**Computed values of mean nearest-neighbour distance and surface energy for films that contain indium**

Calculations with PET-OMAD-S+D3(BJ), run in UPET 0.3.1, provide the mean nearest-neighbour distance and surface energy of the 14 films that contain indium listed below.

```
crystal             crystal structure    film  mean nearest-neighbour distance (Å)  surface energy (J/m²)
Al2InSb3(11-20)                  P3m1   8.8 Å                               2.6672                   0.76
In5SbAs4(11-20)                   R3m   6.6 Å                               2.6364                   0.74
InAs(110)                 zinc blende  12.9 Å                               2.6033                   0.78
AlIn2SbAs2(100)                  Imm2   6.5 Å                               2.5728                   0.80
In2AsP(11-20)                     R3m   4.2 Å                               2.5332                   0.75
In5SbP4(11-20)                    R3m   4.2 Å                               2.5210                   0.73
InP(11-20)                   wurtzite  10.4 Å                               2.5098                   0.90
Al2GaIn2As5(11-20)                R3m   6.2 Å                               2.4873                   0.89
AlIn2AsP2(11-20)                 P3m1   6.1 Å                               2.4476                   0.96
AlInP2(100)                    Pmn2_1   8.0 Å                               2.3731                   1.01
Al4InP5(11-20)                    R3m   3.9 Å                               2.3166                   1.02
CuInS2(110)                     I-42d   7.8 Å                               2.2710                   0.76
GaInO3(11-20)                     R3c   5.3 Å                               1.9565                   1.55
Ga2InN3(100)                   Cmc2_1  14.9 Å                               1.9431                   2.14
```

As a rule, those crystals whose surface energy is higher have a mean nearest-neighbour distance that is smaller. Not every pair follows the trend. InP(11-20), whose surface energy is higher than that of CuInS2(110) (0.90 J/m² versus 0.76 J/m²), has a mean nearest-neighbour distance of 2.5098 Å, which is larger than the 2.2710 Å found for CuInS2(110). At the upper end of the range of mean nearest-neighbour distances stands Al2InSb3(11-20) with 2.6672 Å, and at the lower end Ga2InN3(100) with 1.9431 Å.